## Crystals of the WC type: Fermi velocity, density of states near the Fermi level and lattice parameter c

The table lists the Fermi velocity, density of states near the Fermi level and lattice parameter c of 8 crystals of the WC type, as calculated with revTPSS in VASP.

\begin{tabular}{lrrr}
\hline
crystal & mean Fermi velocity (×10⁵ m/s) & DOS within 0.2 eV of the Fermi level (states/eV per atom) & c (Å) \\
\hline
GaN & 5.11 & 0.244 & 2.67 \\
MoP & 6.35 & 0.380 & 3.19 \\
WP & 6.96 & 0.374 & 3.21 \\
LiPd & 7.44 & 0.330 & 4.16 \\
CoPd & 3.54 & 0.954 & 4.22 \\
FePd & 3.42 & 0.917 & 4.29 \\
HgPb & 11.58 & 0.402 & 5.27 \\
CdPb & 12.35 & 0.451 & 5.31 \\
\hline
\end{tabular}

The largest lattice parameter c in the table is found for CdPb (5.31 Å), the smallest for GaN (2.67 Å). The density of states near the Fermi level is mostly higher where the lattice parameter c is larger. An exception is formed by LiPd and MoP: the lattice parameter c of LiPd (4.16 Å) is larger than that of MoP (3.19 Å), yet its density of states near the Fermi level (0.330 states/eV per atom) is lower than that of MoP (0.380 states/eV per atom). The tendency is likewise not followed by HgPb and CoPd. The larger lattice parameter c is found for HgPb (5.27 Å, compared with 4.22 Å for CoPd), while the density of states near the Fermi level of HgPb, 0.402 states/eV per atom, is lower than that of CoPd, 0.954 states/eV per atom. The density of states near the Fermi level is 0.330 states/eV per atom for LiPd and 0.954 states/eV per atom for CoPd, a clear difference, even though the lattice parameter c is almost the same (4.16 Å and 4.22 Å).